**Table of band gap and electronic permittivity for crystals that contain tantalum**

For 8 crystals that contain tantalum, the band gap and electronic permittivity were calculated with PBEsol, using VASP, and are given below.

| crystal | band gap (eV) | electronic relative permittivity |
|---|---|---|
| NaTaO3 (Fd-3m) | 2.75 | 4.37 |
| MgTaVO6 (Cm) | 2.41 | 4.89 |
| TaCu3Te4 (P-43m) | 1.04 | 10.02 |
| LuTaO4 (P2/c) | 3.98 | 4.83 |
| Na2TaNbO6 (P4/m) | 1.92 | 5.79 |
| Na3TaS4 (P-43m) | 3.24 | 2.32 |
| LuTaGe2O6 (Fm-3m) | 1.42 | 8.40 |
| KLiTaNbO6 (C2) | 3.80 | 3.90 |

Where the band gap was larger, the electronic permittivity was usually lower. The tendency did not hold for LuTaO4 and Na3TaS4. LuTaO4 had a band gap of 3.98 eV and an electronic permittivity of 4.83, while Na3TaS4 had 3.24 eV and 2.32, so the larger band gap came with the higher electronic permittivity. Band gaps calculated with PBEsol are usually smaller than measured ones.